We calculated effective hole mass, minimum direct gap and effective electron mass for 8 crystals of four elements. The runs used MS2 in GPAW 26.7.0. Results are in the table. Geometry relaxation was done with a different method, PBEsol, before these calculations. The mean atomic mass is not a calculated result. It follows from the formula.

```
crystal     structure  hole mass (mₑ)  mean atomic mass (u)  minimum direct gap (eV)  electron mass (mₑ)
KNa2TlF6        Fm-3m            1.93                    40                     3.98                 0.7
ScAlInN3         P3m1            0.70                    38                     2.64                 0.6
ScAlGaN3         P3m1            0.68                    31                     2.42                 0.5
HfSi2SnO8       I-4m2            2.28                    40                     3.42                 0.4
AlInAsP          Pmm2            0.23                    62                     1.54                 0.3
AlGaIn2S6          R3            0.67                    52                     1.62                 0.1
ZnCd2Te2Se       P3m1            0.23                   104                     0.43                 0.1
AlBBiAs           R3m            0.12                    80                     0.60                 0.1
```

Crystals with a larger effective hole mass mostly have a larger minimum direct gap as well. The trend fails for HfSi2SnO8 and KNa2TlF6. Of the two, HfSi2SnO8 has the larger effective hole mass, at 2.28 mₑ against 1.93 mₑ. Yet its minimum direct gap of 3.42 eV is smaller than the 3.98 eV of KNa2TlF6. Grouped by whether they contain aluminium: mean effective hole mass is 0.48 mₑ for the 5 that do and 1.48 mₑ for those that do not.